**Volume per atom, band gap, density and formation energy of crystals that contain nitrogen**

For 14 crystals that contain nitrogen, the table gives the volume per atom, band gap, density and formation energy as calculated with BLYP in SIESTA.

```
crystal	structure	volume per atom (Å³)	band gap (eV)	density (g/cm³)	formation energy (eV/atom)
MgSiN2	Pna2_1	11.198	4.0	3.0	-1.34
Mg3ZnSi4N8	P1	11.127	3.6	3.4	-1.23
YScC3N6	Cm	12.561	2.0	3.1	-0.91
Sc2C3N6	C2/m	11.595	1.7	2.7	-0.85
MgTiN2	P3m1	11.499	1.5	3.6	-1.52
YAlGa2N4	Cmm2	13.511	1.5	4.8	-1.03
GaN	zinc blende	12.300	1.3	5.7	-0.52
MgSiN2	R3m	11.507	1.3	2.9	-0.99
Sc4AlInN6	C2/m	11.718	1.0	4.8	-1.58
AlB2PN2	P3m1	10.116	0.6	2.9	-0.78
MoN	WC type	10.676	0.0	8.6	-0.45
NbMo3C2N2	Pm	11.014	0.0	8.2	-0.45
Zr4HfNbN6	Cm	12.324	0.0	8.1	-1.78
ScCu2IN2	I-4m2	15.576	0.0	5.8	-0.40
```

The density tends to fall as the band gap rises. MgTiN2 and AlB2PN2 run against this tendency. MgTiN2 has the larger band gap, 1.5 eV against 0.6 eV, but its density, 3.6 g/cm³, is higher than the 2.9 g/cm³ of AlB2PN2. Another counterexample: the band gap is larger for Mg3ZnSi4N8 (3.6 eV) than for MgSiN2 (R3m) (1.3 eV), whereas the density is higher for Mg3ZnSi4N8 (3.4 g/cm³) than for MgSiN2 (R3m) (2.9 g/cm³). The density ranges from 2.7 g/cm³ for Sc2C3N6 to 8.6 g/cm³ for MoN. Averaged over the 4 crystals that contain magnesium, the density is 3.2 g/cm³. Averaged over the others, it is 5.5 g/cm³. With BLYP, calculated band gaps are as a rule smaller than the measured values.